## Mean nearest-neighbour distance and in-plane Young's modulus of sheets that contain molybdenum

We used MACE with MACE-MPA-0 to calculate the mean nearest-neighbour distance and in-plane Young's modulus of 8 sheets that contain molybdenum, and the table summarizes what came out.

| crystal | mean nearest-neighbour distance (Å) | in-plane Young's modulus (N/m) |
|---|---|---|
| WMoS4 | 2.415 | 147 |
| Mo2SeS3 | 2.441 | 138 |
| MoSe2 | 2.548 | 99 |
| WMoSe4 | 2.555 | 119 |
| MoTe2 | 2.742 | 82 |
| WMoTe4 | 2.748 | 70 |
| NbMoTe4 | 2.768 | 66 |
| TaMoTe4 | 2.773 | 62 |

Across the table, the in-plane Young's modulus ranges from 62 N/m for TaMoTe4 to 147 N/m for WMoS4. On the whole, crystals with a larger mean nearest-neighbour distance tend to have a lower in-plane Young's modulus, although the trend is not without exceptions. A counterexample is WMoSe4, whose mean nearest-neighbour distance (2.555 Å) is larger than that of MoSe2 (2.548 Å) but whose in-plane Young's modulus (119 N/m) is higher than the value for MoSe2 (99 N/m). Averaged over the 4 crystals that contain tellurium, the in-plane Young's modulus is 70 N/m, whereas the remaining crystals average 126 N/m.